**Maximum shift of a host atom, maximum gap near the Fermi level and maximum atomic spin moment in point defects in crystals that contain oxygen from calculations**

The table below gives the maximum shift of a host atom, maximum gap near the Fermi level and maximum atomic spin moment for 8 point defects in crystals that contain oxygen. All numbers come from r2SCAN+D3(BJ) calculations run in the unnamed plane-wave code.

| crystal | crystal structure | defect | max. shift of a host atom (Å) | max. gap near the Fermi level (eV) | max. spin moment of an atom (μB) |
|---|---|---|---|---|---|
| CaGa2O4 | spinel | Ca vacancy, cell of 27 atoms | 0.108 | 2.341 | 0.5 |
| LiTaO3 | R3c | Li-on-Ta antisite, cell of 40 atoms | 0.257 | 2.428 | 0.9 |
| K3NbO8 | I-42m | K vacancy (12-fold site), cell of 23 atoms | 0.096 | 3.043 | 0.1 |
| BaY2O4 | spinel | Ba vacancy, cell of 27 atoms | 0.120 | 3.529 | 0.5 |
| Y2O3 | Ia-3 | Y vacancy (site 2 of 2), cell of 39 atoms | 0.234 | 4.455 | 0.4 |
| Mg2SiO4 | spinel | Si vacancy, cell of 55 atoms | 0.365 | 4.804 | 0.7 |
| LiHO | P4/nmm | Li vacancy, cell of 47 atoms | 0.376 | 5.017 | 0.1 |
| RbBe2BO3F2 | R32 | Be vacancy, cell of 35 atoms | 0.344 | 5.983 | 0.4 |

The largest maximum shift of a host atom in the table belongs to the Li vacancy in LiHO (0.376 Å). The smallest maximum shift of a host atom belongs to the K vacancy in K3NbO8 (0.096 Å). The maximum shift of a host atom and the maximum gap near the Fermi level seem to rise together. There may be exceptions to this. One exception can be seen when the Li-on-Ta antisite in LiTaO3 is compared with the Ba vacancy in BaY2O4. The Li-on-Ta antisite in LiTaO3 has the larger maximum shift of a host atom, 0.257 Å against 0.120 Å. But its maximum gap near the Fermi level is smaller, 2.428 eV against 3.529 eV.